# Calculated Drude plasma energy, product of resistivity and mean free path and lattice parameter a of crystals of the CsCl type

The table below lists the Drude plasma energy, product of resistivity and mean free path and lattice parameter a of 9 crystals of the CsCl type, all of which were calculated with r2SCAN in the unnamed plane-wave code.

```
crystal,Drude plasma energy (eV),resistivity × mean free path (×10⁻¹⁶ Ω m²),a (Å)
InSb,9.5,7.28,3.78
AuSn,9.3,7.69,3.52
MgPd,7.8,8.06,3.16
ScPt,7.5,7.51,3.28
AlCu,7.3,10.05,2.96
OsSi,6.2,16.06,2.94
CoSn,5.2,15.08,3.14
LaAg,5.1,12.29,3.82
CaPd,4.8,17.11,3.50
```

At the upper end of the Drude plasma energy values stands InSb with 9.5 eV, and at the lower end stands CaPd with 4.8 eV. The product of resistivity and mean free path and the Drude plasma energy broadly move in opposite directions, so that crystals whose product of resistivity and mean free path is larger usually have a lower Drude plasma energy. An exception to the trend appears when OsSi is compared with LaAg. The product of resistivity and mean free path of OsSi, 16.06 ×10⁻¹⁶ Ω m², is larger than that of LaAg, 12.29 ×10⁻¹⁶ Ω m², and still its Drude plasma energy is higher, 6.2 eV against 5.1 eV.